**Point defects in crystals that contain sulfur: calculated substitution energy, distance to the site's neighbours and change in volume per atom**

The following table summarises substitution energy, distance to the site's neighbours and change in volume per atom for 11 point defects in crystals that contain sulfur. The values were computed in SevenNet at the SevenNet-l3i5+D3(BJ) level.

| crystal | crystal structure | defect | substitution energy (eV) | mean distance to neighbours (Å) | change in volume (%) |
|---|---|---|---|---|---|
| Ga4Te2SeS | P3m1 | Cl-doped, cell of 32 atoms | −0.2 | 2.69 | 1.589 |
| W2Mo2Te3S5 | P3m1 | Sb-doped, cell of 36 atoms | 0.2 | 2.79 | −0.220 |
| Bi4Te3S3 | R3m | Se-doped, cell of 30 atoms | 0.2 | 3.04 | 0.689 |
| PtSn2S6 | P-3m1 | As-doped, cell of 36 atoms | 0.3 | 2.44 | 0.900 |
| Ga4Se3S | P3m1 | Ge-doped, cell of 32 atoms | 0.5 | 2.47 | −0.305 |
| Y2CS | R-3m | Si-doped, cell of 28 atoms | 0.6 | 2.71 | 2.947 |
| Ga3InS4 | P3m1 | Zn-doped, cell of 32 atoms | 0.6 | 2.39 | 0.015 |
| MoS2 | P6_3/mmc | P-doped, +0.75% biaxial strain in the (0001) plane, cell of 24 atoms | 1.1 | 2.41 | −0.443 |
| W3MoS8 | Pmm2 | P-doped, cell of 24 atoms | 1.1 | 2.41 | 0.078 |
| TiSnS4 | P3m1 | Bi-doped, cell of 24 atoms | 1.2 | 2.65 | 0.871 |
| ZnCdSeS | R3m | B-doped, cell of 32 atoms | 2.3 | 1.97 | 0.669 |

A higher substitution energy mostly goes with a smaller distance to the site's neighbours. An exception is seen for Bi-doped TiSnS4 and Zn-doped Ga3InS4: Bi-doped TiSnS4 has the higher substitution energy of the two (1.2 eV against 0.6 eV), yet its distance to the site's neighbours is larger (2.65 Å against 2.39 Å). Values of the distance to the site's neighbours range from 1.97 Å for B-doped ZnCdSeS to 3.04 Å for Se-doped Bi4Te3S3. The 3 crystals that contain tellurium have a mean distance to the site's neighbours of 2.84 Å, the others one of 2.43 Å. The energies listed are for neutral defects, with the pure elements as the source and sink of atoms.